Memo on electron affinity and band gap of sheets that contain selenium

I ran SCAN calculations in VASP 6.6.1 for 9 sheets that contain selenium and collected their electron affinity and band gap in the table below. The crystal structures were relaxed beforehand with PBEsol.

| crystal | electron affinity (eV) | band gap (eV) |
|---|---|---|
| Ge2SeS | 3.232 | 1.20 |
| WMoSe4 | 3.712 | 1.66 |
| GaIn5Te4Se2 | 3.777 | 1.92 |
| Al6Se5S | 3.852 | 2.36 |
| GaIn5Te5Se | 4.173 | 1.49 |
| MnBi2Se4 | 4.470 | 0.92 |
| Bi3SbTe3Se3 | 4.804 | 0.59 |
| BiSbSe3 | 4.947 | 0.76 |
| Bi3SbSe6 | 4.993 | 0.92 |

Electron affinity and band gap broadly move in opposite directions. Most crystals with a larger electron affinity have a smaller band gap. I find that Al6Se5S and Ge2SeS break the tendency. Al6Se5S has the larger electron affinity (3.852 eV to 3.232 eV), while its band gap, 2.36 eV, is larger than that of Ge2SeS, 1.20 eV. Bi3SbSe6 and Bi3SbTe3Se3 do not follow the tendency either. With 4.993 eV against 4.804 eV, Bi3SbSe6 has the larger electron affinity, but its band gap is larger, at 0.92 eV compared with 0.59 eV for Bi3SbTe3Se3. Of all entries, Bi3SbSe6 shows the largest electron affinity (4.993 eV), while Ge2SeS shows the smallest electron affinity (3.232 eV).